Electron affinity and band gap in films that contain aluminium

The table lists the electron affinity and band gap of 8 films that contain aluminium, calculated with rSCAN in VASP. Structural relaxation preceded these calculations and was performed with r2SCAN.

| crystal | crystal structure | film | electron affinity (eV) | band gap (eV) |
|---|---|---|---|---|
| ScAlN2(11-20) | R3m | 6.6 Å | 2.2 | 2.314 |
| AlBN2(11-20) | R3m | 8.5 Å | 2.3 | 2.964 |
| InAlSb2(11-20) | P3m1 | 8.9 Å | 3.9 | 1.272 |
| AlIn2Sb3(100) | I-4m2 | 9.1 Å | 3.9 | 0.968 |
| Al2GaInSb4(010) | Cm | 11.0 Å | 4.1 | 0.816 |
| Al3Sb2As(010) | Imm2 | 12.7 Å | 4.2 | 0.945 |
| Al2GaSb2As(010) | Imm2 | 19.1 Å | 4.3 | 0.747 |
| Al4CO4(010) | Cmc2_1 | 8.6 Å | 4.9 | 0.838 |

In general, the electron affinity is smaller where the band gap is larger. AlBN2(11-20) departs from this tendency: its band gap is larger than that of ScAlN2(11-20) (2.964 eV against 2.314 eV), yet its electron affinity is larger (2.3 eV against 2.2 eV). The mean band gap is 0.950 eV for the 5 crystals that contain antimony and 2.039 eV for the rest.